Calculated elastic constant C44, transverse speed of sound and Young's modulus of crystals with the cubic perovskite structure

This exercise uses calculated data for 6 crystals with the cubic perovskite structure. The table gives elastic constant C44, transverse speed of sound and Young's modulus, obtained with PBE+D3(BJ) in CP2K.

```
crystal  C44 (GPa)  transverse speed of sound (km/s)  Young's modulus (GPa)
CsPbBr3       4.68                             1.424                     24
CsPbF3       11.25                             1.781                     47
CsPbCl3       5.40                             1.618                     27
SrSnO3       84.92                             3.865                    222
CsPbI3        4.23                             1.312                     21
KBiO3        48.32                             3.269                    158
```

For SrSnO3 the transverse speed of sound is 3.865 km/s, the highest value in the table. For CsPbI3 it is 1.312 km/s, the lowest value. The order by the elastic constant C44 and the order by the transverse speed of sound are identical. There is no exception in this table. Look at CsPbF3 1.781 km/s, CsPbCl3 1.618 km/s, CsPbBr3 1.424 km/s, CsPbI3 1.312 km/s. The crystals differ only in one element, which descends its group. The transverse speed of sound decreases throughout.